We calculated density of states near the Fermi level and density for 8 crystals of space group P3m1 with PBE in GPAW 26.7.0, and the results are collected in the table below.

```
crystal,DOS within 0.2 eV of the Fermi level (states/eV per atom),density (g/cm³)
GePb3C2,0.240,8.49
VGaSnC,0.598,5.93
NbSiSnC,0.837,5.89
TiNbB,0.769,5.79
GaCdGeH,0.251,5.68
GeSn,0.131,5.30
AlIn2BiP2,0.196,5.18
Ge7C,0.073,5.15
```

NbSiSnC comes out on top for density of states near the Fermi level with 0.837 states/eV per atom, while Ge7C sits at the bottom with 0.073 states/eV per atom. In most cases a higher density of states near the Fermi level goes along with a higher density. Compare TiNbB with GePb3C2: TiNbB has the higher density of states near the Fermi level, 0.769 states/eV per atom against 0.240 states/eV per atom, and still its density is lower, 5.79 g/cm³ against 8.49 g/cm³.